All values in the table are calculated results: the ionisation energy, electron affinity and band gap of 10 films with (101) faces, obtained with HSE06@PBE in GPAW. The geometries were relaxed first, using r2SCAN, and then kept fixed for these calculations.

| crystal | crystal structure | film | ionisation energy (eV) | electron affinity (eV) | band gap (eV) |
|---|---|---|---|---|---|
| MgF2(101) | rutile | 10.3 Å | 10.209 | 1.8 | 8.368 |
| NaReO4(101) | I4_1/a | 9.8 Å | 8.245 | 2.8 | 5.425 |
| ZnGa2S4(101) | I-42m | 14.0 Å | 7.075 | 4.0 | 3.085 |
| Hf2N2O(101) | I4/mmm | 3.7 Å | 5.955 | 2.0 | 4.005 |
| TlS(101) | I4/mcm | 7.7 Å | 5.519 | 3.5 | 2.057 |
| Bi2SeO2(101) | I4/mmm | 7.4 Å | 5.346 | 2.7 | 2.602 |
| SiGe2(101) | I4_1/amd | 3.9 Å, H-capped | 5.322 | 2.6 | 2.736 |
| InTlTe2(101) | I4/mcm | 10.9 Å | 5.165 | 3.8 | 1.357 |
| RbInTe2(101) | I4/mcm | 5.6 Å | 4.925 | 2.3 | 2.602 |
| Na4SeS(101) | P4/mmm | 3.8 Å | 4.617 | 1.6 | 3.024 |

Crystals with a higher ionisation energy mostly also have a larger band gap. This does not hold for TlS(101) and Na4SeS(101), though: the ionisation energy of TlS(101) is higher (5.519 eV compared with 4.617 eV), yet its band gap is smaller than that of Na4SeS(101) (2.057 eV compared with 3.024 eV). MgF2(101) comes out with the largest band gap in the table, 8.368 eV, while InTlTe2(101) has the smallest, 1.357 eV.